**Table of Debye temperature, maximum zone-centre phonon frequency without LO shift and Grüneisen parameter: crystals of space group Cmcm**

The table lists the Debye temperature, maximum zone-centre phonon frequency without LO shift and Grüneisen parameter of 16 crystals of space group Cmcm, calculated with PBEsol in VASP.

| crystal | elastic Debye temperature (K) | max. phonon at Γ, no LO shift (cm⁻¹) | Grüneisen parameter at 300 K |
|---|---|---|---|
| Sn | 182.50 | 201.9 | 0.333 |
| VAlO4 | 656.41 | 978.7 | 0.711 |
| BaSi | 217.85 | 348.2 | 0.969 |
| CaGa | 309.70 | 217.3 | 1.039 |
| BaPd | 158.45 | 126.5 | 1.206 |
| BaSn | 169.02 | 144.5 | 1.234 |
| SrSi | 334.10 | 353.1 | 1.284 |
| CaSi | 472.19 | 382.4 | 1.302 |
| VAlB | 826.92 | 862.1 | 1.430 |
| ZrSi2 | 588.01 | 447.1 | 1.446 |
| HfSi2 | 462.23 | 446.6 | 1.492 |
| K2AuP | 174.03 | 321.2 | 1.563 |
| LaPd | 177.73 | 125.2 | 1.575 |
| HfSi | 400.47 | 419.8 | 1.607 |
| LaPt | 169.94 | 131.1 | 1.822 |
| InBr | 144.78 | 99.8 | 2.067 |

Where the Debye temperature is higher, the maximum zone-centre phonon frequency without LO shift tends to be higher too. The trend fails for LaPd against BaSn. With the higher Debye temperature (177.73 K against 169.02 K), LaPd has the lower maximum zone-centre phonon frequency without LO shift (125.2 cm⁻¹ against 144.5 cm⁻¹). The maximum zone-centre phonon frequency without LO shift is highest for VAlO4, at 978.7 cm⁻¹, and lowest for InBr, at 99.8 cm⁻¹. In the series CaSi 382.4 cm⁻¹, SrSi 353.1 cm⁻¹, BaSi 348.2 cm⁻¹, one element moves down its group and the maximum zone-centre phonon frequency without LO shift falls at each step.